# Crystals of space group P-42m: minimum optical phonon frequency, volume per atom and maximum zone-centre phonon frequency without LO shift

Here we collect 15 crystals of space group P-42m together with their minimum optical phonon frequency, volume per atom and maximum zone-centre phonon frequency without LO shift. Every value was calculated with MACE-MPA-0, using MACE.

| crystal | min. optical phonon at Γ (cm⁻¹) | volume per atom (Å³) | max. phonon at Γ, no LO shift (cm⁻¹) |
|---|---|---|---|
| AlGaB2N4 | 246 | 8.336 | 861.6 |
| Hf2TiNbO8 | 90 | 10.843 | 675.5 |
| Hf2TiSnO8 | −45 | 11.021 | 713.1 |
| Zr3HfO8 | 32 | 11.657 | 684.1 |
| Ga5InAs2N8 | −145 | 13.444 | 521.0 |
| Li8SO3 | −143 | 14.823 | 763.8 |
| AlGaB2P4 | 111 | 15.651 | 471.1 |
| LiInO | −219 | 16.776 | 741.0 |
| AlGaB2As4 | 89 | 18.544 | 401.0 |
| Si6SnC | 96 | 18.769 | 463.6 |
| MnAg7As4 | −50 | 21.233 | 222.0 |
| Si14GeSn | 87 | 21.480 | 421.4 |
| NaInO | −96 | 21.767 | 435.2 |
| Zr2HfTiSe8 | 50 | 23.680 | 242.4 |
| CaCdSn6S8 | −63 | 32.532 | 250.0 |

If we compare two crystals, the one with the larger volume per atom will in most cases have the lower maximum zone-centre phonon frequency without LO shift. Li8SO3 and Hf2TiNbO8 go against this. Although Li8SO3 has the larger volume per atom of the two (14.823 Å³ and 10.843 Å³), its maximum zone-centre phonon frequency without LO shift of 763.8 cm⁻¹ is higher than the 675.5 cm⁻¹ of Hf2TiNbO8. The same kind of exception appears with LiInO and Ga5InAs2N8. Here LiInO is the one with the larger volume per atom, 16.776 Å³ as opposed to 13.444 Å³, yet the maximum zone-centre phonon frequency without LO shift of LiInO, 741.0 cm⁻¹, is higher than the 521.0 cm⁻¹ found for Ga5InAs2N8. A clear trend appears in AlGaB2N4 8.336 Å³, AlGaB2P4 15.651 Å³, AlGaB2As4 18.544 Å³: as one element moves down its group, the volume per atom goes up at each step.

Negative entries in this phonon table should not be read as ordinary frequencies. They mark imaginary frequencies, and an imaginary frequency tells us that the structure is not stable in the form given. Whether all of these crystals can be made is not something these calculations reveal. Some exist only on paper.